Below are the work function and surface energy of 9 films that contain copper. Each value comes from a PBE calculation carried out in VASP.

| crystal | crystal structure | film | work function (eV) | surface energy (J/m²) |
|---|---|---|---|---|
| Cu2Sb(001) | P4/nmm | 18.4 Å | 4.410 | 0.46 |
| GdCuAs2(100) | P4/nmm | 3.9 Å | 4.311 | 0.92 |
| LiCuPd2(110) | Heusler | 8.5 Å | 4.455 | 1.17 |
| CoCu3Ag(010) | Imm2 | 3.7 Å | 4.538 | 1.37 |
| LaCuAg(11-20) | P-6m2 | 4.6 Å | 3.688 | 0.95 |
| CuS2(001) | Pa-3 | 5.8 Å | 5.297 | 0.19 |
| MnCu5(001) | P2/m | 6.3 Å | 4.569 | 1.26 |
| NiCu4Ag(010) | Cm | 3.7 Å | 4.663 | 1.36 |
| CuAu(110) | P4/mmm | 6.2 Å | 4.870 | 1.10 |

The work function ranges from 3.688 eV for LaCuAg(11-20) up to 5.297 eV for CuS2(001). For these crystals, there is no evident connection between the work function and the surface energy. Although the work function of Cu2Sb(001) (4.410 eV) is close to that of LiCuPd2(110) (4.455 eV), their surface energies differ clearly: 0.46 J/m² against 1.17 J/m².